## Table: band gap and formation energy of crystals of space group Pnma that contain chlorine

The table below lists the band gap and formation energy of 7 crystals of space group Pnma that contain chlorine, all calculated with PBE in VASP 6.6.1.

```
crystal,band gap (eV),formation energy (eV/atom)
CdSbS2Cl,1.6,-0.583
HgSbS2Cl,1.0,-0.340
Li2HClO,5.2,-1.706
KCdCl3,3.6,-1.482
Cs3ClO,1.6,-1.398
CsPbCl3,3.3,-1.557
LaTeCl,0.9,-1.988
```

The largest band gap in the table was found for Li2HClO, at 5.2 eV. The smallest band gap was that of LaTeCl, at 0.9 eV. In this table, knowing the formation energy of a crystal said little about its band gap.